## The surface energy, mean nearest-neighbour distance and ionisation energy of films with (100) faces

Each row of the table is one of 11 films with (100) faces, with its surface energy, mean nearest-neighbour distance and ionisation energy as obtained from r2SCAN calculations in the unnamed plane-wave code.

| crystal | crystal structure | film | surface energy (J/m²) | mean nearest-neighbour distance (Å) | ionisation energy (eV) |
|---|---|---|---|---|---|
| SrS3(100) | Aea2 | 10.1 Å | 0.3 | 2.301 | 4.65 |
| Zn3Hg2Se5(100) | Imm2 | 6.2 Å | 0.3 | 2.455 | 5.78 |
| Pb7Se2S5(100) | C2/m | 8.2 Å | 0.4 | 2.741 | 4.90 |
| Mg2ZnSe2S(100) | Cmc2_1 | 12.3 Å | 0.5 | 2.429 | 6.34 |
| TiO2(100) | P4_2/mnm | 9.2 Å | 0.9 | 1.845 | 8.01 |
| Al4GaP5(100) | Imm2 | 7.8 Å | 1.0 | 2.329 | 5.95 |
| Sr2TiO4(100) | I4/mmm | 9.7 Å | 1.2 | 2.093 | 4.12 |
| MgTaNbO6(100) | P-42_1m | 7.1 Å | 1.2 | 1.907 | 8.23 |
| SiGeO4(100) | Cmmm | 15.3 Å | 1.4 | 1.775 | 8.33 |
| ZrO2(100) | P4_2/nmc | 16.3 Å | 1.4 | 2.053 | 5.85 |
| Lu2Si3N4O3(100) | P-42_1m | 11.4 Å | 2.8 | 1.738 | 4.85 |

Across most of the table, the crystals with a higher surface energy are the ones with a smaller mean nearest-neighbour distance. TiO2(100) and Sr2TiO4(100) are one counterexample. The surface energy of Sr2TiO4(100) (1.2 J/m²) is higher than that of TiO2(100) (0.9 J/m²), but the mean nearest-neighbour distance of Sr2TiO4(100) (2.093 Å) is larger than that of TiO2(100) (1.845 Å). At 2.741 Å, the mean nearest-neighbour distance of Pb7Se2S5(100) is the largest in this set, while Lu2Si3N4O3(100) has the smallest mean nearest-neighbour distance, 1.738 Å.